**Computed Fermi velocity, lattice parameter a and density of crystals with the half-Heusler structure**

For 6 crystals with the half-Heusler structure, we calculated the Fermi velocity, lattice parameter a and density with MS2, using VASP. The results are collected in the table.

```
crystal  mean Fermi velocity (×10⁵ m/s)   a (Å)  density (g/cm³)
HfCoSi                             2.60  5.7367            9.341
AlCuIr                             4.98  5.6226           10.566
CoMoSi                             2.10  5.5031            7.292
AlCoCu                             3.16  5.4519            6.126
CoSiGe                             7.01  5.4364            6.600
CoNiSi                             2.84  5.2790            6.579
```

The lattice parameter a ranges from 5.2790 Å for CoNiSi to 5.7367 Å for HfCoSi. If you compare the density and the lattice parameter a column, you will see that a higher density mostly goes with a larger lattice parameter a. AlCuIr and HfCoSi go against this tendency. The density is 10.566 g/cm³ for AlCuIr and 9.341 g/cm³ for HfCoSi, so it is higher for AlCuIr, but the lattice parameter a of AlCuIr is smaller: 5.6226 Å compared with 5.7367 Å.